Volume per atom, density and Fermi velocity for a set of crystals that contain tin

The table below lists the volume per atom, density and Fermi velocity of 9 crystals that contain tin, all calculated with rev-vdW-DF2 in VASP 6.6.1.

```
crystal   structure  volume per atom (Å³)  density (g/cm³)  mean Fermi velocity (×10⁵ m/s)
SnTe2     CdI2 type                  31.3             6.61                             9.1
MgAgAuSn      F-43m                  19.5             9.52                             8.9
HgSnTeSe        R3m                  27.6             7.91                             7.5
CdSnBiSb       Pmm2                  28.6             8.15                             6.9
NbGeSnC         R3m                  19.5             6.30                             6.3
ZrSiSnC         R3m                  17.6             5.91                             3.7
CuSnO2           Pm                  13.9             6.42                             3.5
HfSiSnC        Pmm2                  18.3             7.67                             3.4
TiSiSnC         R3m                  16.6             5.16                             2.3
```

The highest Fermi velocity in the table belongs to SnTe2 (9.1 ×10⁵ m/s), the lowest to TiSiSnC (2.3 ×10⁵ m/s). If the crystals are compared in pairs, the one with the higher Fermi velocity mostly has the larger volume per atom too.

The trend does not hold for MgAgAuSn and CdSnBiSb. With 8.9 ×10⁵ m/s, MgAgAuSn has the higher Fermi velocity (against 6.9 ×10⁵ m/s for CdSnBiSb), but its volume per atom is smaller: 19.5 Å³ against 28.6 Å³. The 3 crystals that contain silicon have a mean Fermi velocity of 3.1 ×10⁵ m/s, compared with 7.0 ×10⁵ m/s for the rest.